We report here the effective hole mass and mean nearest-neighbour distance of 7 crystals that contain silicon, as calculated at the PBE level in CP2K.

```
crystal        structure  hole mass (mₑ)  mean nearest-neighbour distance (Å)
ZrHfSiGeO8         I-4m2             2.6                                 1.77
SiO2            P4_12_12             2.0                                 1.63
Si3GeO8             Cmmm             1.4                                 1.79
SiGeS4               I-4             1.2                                 2.17
BaZrSi2O7           Imma             1.1                                 1.93
Ti3Pt3SiGe2        I-4m2             0.7                                 2.57
Sr2CaGa3Si3H3         R3             0.4                                 2.12
```

Broadly speaking, the effective hole mass and the mean nearest-neighbour distance move in opposite directions: where the former is larger, the latter is usually smaller. This tendency is not without exceptions. ZrHfSiGeO8 has a larger effective hole mass than SiO2 (2.6 mₑ against 2.0 mₑ), yet its mean nearest-neighbour distance is larger (1.77 Å against 1.63 Å). Of the crystals considered, Ti3Pt3SiGe2 has the largest mean nearest-neighbour distance, at 2.57 Å, whereas SiO2, at 1.63 Å, has the smallest.